The table below lists the band gap, maximum atomic spin moment and formation energy of 8 crystals that contain iodine, as calculated with PBE+D3(BJ) in VASP.

```json
[
  {"crystal": "LaCeTeI2", "structure": "R3m", "band gap (eV)": 0.0, "max. spin moment of an atom (μB)": 1.048, "formation energy (eV/atom)": -1.579},
  {"crystal": "Ti2I2BrCl3", "structure": "Pm", "band gap (eV)": 0.0, "max. spin moment of an atom (μB)": 0.067, "formation energy (eV/atom)": -1.451},
  {"crystal": "Ti2I3Cl3", "structure": "Pm", "band gap (eV)": 0.0, "max. spin moment of an atom (μB)": 0.119, "formation energy (eV/atom)": -1.395},
  {"crystal": "Ti2I3Cl3", "structure": "Amm2", "band gap (eV)": 0.0, "max. spin moment of an atom (μB)": 0.138, "formation energy (eV/atom)": -1.388},
  {"crystal": "OsI2F2", "structure": "Cmmm", "band gap (eV)": 0.0, "max. spin moment of an atom (μB)": 1.435, "formation energy (eV/atom)": -0.934},
  {"crystal": "TiCrI6", "structure": "R3", "band gap (eV)": 0.0, "max. spin moment of an atom (μB)": 3.120, "formation energy (eV/atom)": -0.923},
  {"crystal": "VSbI4Cl4", "structure": "Pmmm", "band gap (eV)": 0.0, "max. spin moment of an atom (μB)": 1.046, "formation energy (eV/atom)": -0.791},
  {"crystal": "NaIn2CuI8", "structure": "P3m1", "band gap (eV)": 0.0, "max. spin moment of an atom (μB)": 0.098, "formation energy (eV/atom)": -0.673}
]
```

At one end of the range lies NaIn2CuI8, whose formation energy of -0.673 eV/atom is the highest in the table. At the other end lies LaCeTeI2, with -1.579 eV/atom. When the formation energy is compared with the maximum atomic spin moment, no consistent pattern is found for these crystals. If OsI2F2 is compared with TiCrI6, the values of formation energy, -0.934 eV/atom and -0.923 eV/atom, are seen to be close, while those of maximum atomic spin moment, 1.435 μB and 3.120 μB, are not.